**The Poisson's ratio, elastic constant C44, minimum optical phonon frequency and density of crystals that contain titanium**

For each of 8 crystals that contain titanium, the table gives the Poisson's ratio, elastic constant C44, minimum optical phonon frequency and density, computed with PBEsol using the unnamed code.

| crystal | structure | Poisson's ratio | C44 (GPa) | min. optical phonon at Γ (cm⁻¹) | density (g/cm³) |
|---|---|---|---|---|---|
| ZrTi2WGe4 | I-4m2 | 0.3726 | 7 | 35.58 | 7.894 |
| HfTi3Ge2 | I4mm | 0.2996 | 81 | 104.48 | 7.831 |
| TiNbN2 | P4/nmm | 0.2648 | 121 | 116.95 | 7.048 |
| ZrTi3Ge2 | I4mm | 0.2999 | 79 | 115.06 | 6.295 |
| Ti7TaC4 | R3m | 0.2950 | 63 | 161.41 | 5.963 |
| HfTi3Al2C2 | P3m1 | 0.1818 | 112 | 80.35 | 5.799 |
| TiAlCu | half-Heusler | 0.2747 | 65 | 266.80 | 4.841 |
| TiZnCuAgS4 | I-4 | 0.4054 | 19 | 53.19 | 4.370 |

The Poisson's ratio spans the range from 0.1818 for HfTi3Al2C2 to 0.4054 for TiZnCuAgS4. On the whole, crystals with a higher elastic constant C44 have a lower Poisson's ratio, though the rule is not strict. The comparison of HfTi3Ge2 with TiAlCu goes against the trend. With 81 GPa to 65 GPa, HfTi3Ge2 has the higher elastic constant C44, but with 0.2996 to 0.2747, its Poisson's ratio is the higher of the two.